For 6 films with (110) faces, mean nearest-neighbour distance and density of states near the Fermi level were calculated with PBEsol in VASP. The table sums up what came out.

```
crystal         crystal structure                     film  mean nearest-neighbour distance (Å)  DOS within 0.2 eV of the Fermi level (states/eV per atom)
CaMgTa2N4(110)                  –   9 Å, Ca at the surface                               2.1152                                                       0.34
Al2NiPt(110)               P4/mmm                    6.3 Å                               2.4984                                                       0.47
GaInPt(110)          half-Heusler                    8.7 Å                               2.5884                                                       0.40
W3Mo2(110)                      –  11 Å, Mo at the surface                               2.6570                                                       0.78
In2Pt(110)           antifluorite                    4.5 Å                               2.7252                                                       0.49
Li5Cd2(110)                     –  11 Å, Cd at the surface                               2.8475                                                       0.53
```

Li5Cd2(110) comes out on top for mean nearest-neighbour distance with 2.8475 Å, while CaMgTa2N4(110) sits at the bottom with 2.1152 Å. Sorting by density of states near the Fermi level mostly sorts by mean nearest-neighbour distance as well: crystals with a higher density of states near the Fermi level generally show a larger mean nearest-neighbour distance. Al2NiPt(110) goes against this: its density of states near the Fermi level is higher than that of GaInPt(110) (0.47 states/eV per atom against 0.40 states/eV per atom), yet its mean nearest-neighbour distance is smaller (2.4984 Å against 2.5884 Å).